We calculated the defect formation energy and density of states near the Fermi level of 11 point defects in crystals that contain phosphorus with PBEsol, using VASP, and the results are collected in the following table.

| crystal | crystal structure | defect | defect formation energy (eV) | DOS within 0.4 eV of the Fermi level (states/eV per atom) |
|---|---|---|---|---|
| TlAuP2 | R3m | P-on-Tl antisite, cell of 28 atoms | -1.618 | 0.50 |
| CaYPS | Pmmm | Y vacancy, −1.6% biaxial strain in the (100) plane, cell of 31 atoms | 7.226 | 0.22 |
| AlB2AsP2 | Cm | P vacancy (3-fold site), +3% biaxial strain in the (10-10) plane, cell of 23 atoms | 2.576 | 0.22 |
| NbAsP | C2/m | Nb-on-P antisite, cell of 36 atoms | 2.062 | 0.24 |
| In4SbAs2P | Cmmm | Sb vacancy, cell of 31 atoms | -0.165 | 0.39 |
| Al3InPN3 | Cm | N vacancy (site 2 of 3), cell of 23 atoms | 2.883 | 0.15 |
| TaWMo2P4 | Amm2 | Mo vacancy (site 1 of 2), cell of 23 atoms | 2.237 | 0.34 |
| InSnPBr | R3m | Sn-on-P antisite, cell of 28 atoms | 0.546 | 0.37 |
| In2SbP | P3m1 | Sb-on-In antisite (next to 3 P and 1 Sb), cell of 36 atoms | 1.348 | 0.10 |
| AlB2PN2 | Imm2 | B vacancy (next to 4 N), cell of 29 atoms | -0.567 | 0.08 |
| AlGa3P2N2 | P3m1 | Al-on-Ga antisite (site 1 of 3), +2.4% biaxial strain in the (0001) plane, cell of 32 atoms | -1.149 | 0.07 |

Of all entries, the P-on-Tl antisite in TlAuP2 shows the highest density of states near the Fermi level, 0.50 states/eV per atom, and the Al-on-Ga antisite in AlGa3P2N2 the lowest, 0.07 states/eV per atom. In the present data, the defect formation energy gives no reliable indication of the density of states near the Fermi level. Those 3 crystals that contain nitrogen show a mean density of states near the Fermi level of 0.10 states/eV per atom, whereas the others show 0.30 states/eV per atom. Only neutral defects are treated, and their energies are referenced to the pure elements, with which atoms are exchanged.